## Films that contain arsenic compared by ionisation energy, minimum direct gap and electron affinity

We calculated the ionisation energy, minimum direct gap and electron affinity of 7 films that contain arsenic with PBEsol+D3(BJ) in SIESTA, and the table summarizes the results. All structures used here were first relaxed with PBE.

```
crystal          crystal structure    film  ionisation energy (eV)  minimum direct gap (eV)  electron affinity (eV)
AlAs(110)              zinc blende   8.1 Å                    5.32                      1.7                     4.2
Al3GaAs3P(010)                  Cm  10.0 Å                    5.26                      1.1                     4.5
GaInAsP(11-20)                 R3m   6.2 Å                    5.09                      0.8                     4.5
MgSnAs2(110)                 I-42d   6.5 Å                    5.08                      0.6                     4.6
B2SbAs(11-20)                 P3m1   7.1 Å                    5.00                      1.1                     4.2
GaIn2SbAs2(010)               Imm2  19.6 Å                    4.50                      0.3                     4.2
Ga3Sb2As(010)                 Imm2  19.3 Å                    4.48                      0.2                     4.3
```

The ionisation energy ranges from 4.48 eV for Ga3Sb2As(010) to 5.32 eV for AlAs(110). The ionisation energy and the minimum direct gap tend to go together in this table: a higher ionisation energy usually comes with a larger minimum direct gap. The trend does not hold for GaInAsP(11-20) and B2SbAs(11-20). The ionisation energy is 5.09 eV for GaInAsP(11-20) and 5.00 eV for B2SbAs(11-20), while the minimum direct gap is 0.8 eV and 1.1 eV respectively, so the minimum direct gap of GaInAsP(11-20) is smaller. If we separate out the 3 crystals that contain antimony, their mean ionisation energy comes to 4.66 eV, against 5.19 eV for the rest.